## Results: minimum direct gaps of crystals of three elements

This section reports the minimum direct gaps of 13 crystals of three elements. The values were calculated with FLEUR MaX-R8.1, using WC. The crystal structures used here had previously been relaxed with PBEsol. No calculation is involved in the mean atomic mass, which is determined by the formula.

| crystal | structure | mean atomic mass (u) | minimum direct gap (eV) |
|---|---|---|---|
| Mg5ZnO6 | Cmmm | 23.6 | 3.8 |
| Mg3ZnO4 | Pm-3m | 25.3 | 3.4 |
| ScGaN2 | P-4m2 | 35.7 | 2.8 |
| LuAlO3 | P3m1 | 50.0 | 2.7 |
| Rb2PtH4 | I4/mmm | 52.9 | 2.7 |
| HfPbO3 | cubic perovskite | 86.7 | 2.4 |
| Tl2SnCl6 | Fm-3m | 82.2 | 2.3 |
| CeHfO4 | C2/c | 63.8 | 2.0 |
| MgCd2S3 | I-4m2 | 57.6 | 1.6 |
| Mg2TeS | R3m | 52.1 | 1.4 |
| BaSnO3 | cubic perovskite | 60.8 | 1.3 |
| ZrSnC2 | P-4m2 | 58.5 | 0.6 |
| HgPbSe2 | P3m1 | 141.4 | 0.5 |

An inverse relation between mean atomic mass and minimum direct gap is observed: a higher mean atomic mass mostly goes with a smaller minimum direct gap. A counterexample is HfPbO3, whose mean atomic mass (86.7 u) is higher than that of Mg2TeS (52.1 u) but whose minimum direct gap (2.4 eV) is larger than the value for Mg2TeS (1.4 eV).